## Table of ionisation energy, minimum direct gap and electron affinity for single layers that contain oxygen

The table lists the ionisation energy, minimum direct gap and electron affinity of 14 single layers that contain oxygen, as calculated with PBE+D3(BJ) in GPAW.

```
crystal	ionisation energy (eV)	minimum direct gap (eV)	electron affinity (eV)
Mg2H2O3	3.83	2.74	1.087
NaBH4O4	5.97	4.69	1.281
AlHO2	5.68	4.27	1.410
K2Pb3C3O9F2	5.10	3.23	1.872
SbPO4	6.70	4.49	2.311
Hg6Si2O7	5.62	2.26	3.371
ZnWO4	7.62	3.68	4.085
Sb2S2O	4.41	0.32	4.112
NbI2O	5.24	0.85	4.439
WO2	6.37	1.93	4.925
ZrV2H2O6	7.82	2.82	5.053
Ge2CO2	7.48	1.67	5.807
TaVO5	8.62	2.16	6.715
NiO2	8.13	1.51	6.814
```

Of the listed crystals, NaBH4O4 has the largest minimum direct gap, at 4.69 eV, and Sb2S2O the smallest, at 0.32 eV. Where the minimum direct gap is larger, the electron affinity is usually smaller. An exception is seen for TaVO5 and Sb2S2O: TaVO5 has the larger minimum direct gap of the two (2.16 eV against 0.32 eV), yet its electron affinity is larger (6.715 eV against 4.112 eV). A mean minimum direct gap of 3.63 eV is found for the 4 crystals that contain hydrogen. For the others, the mean is 2.21 eV.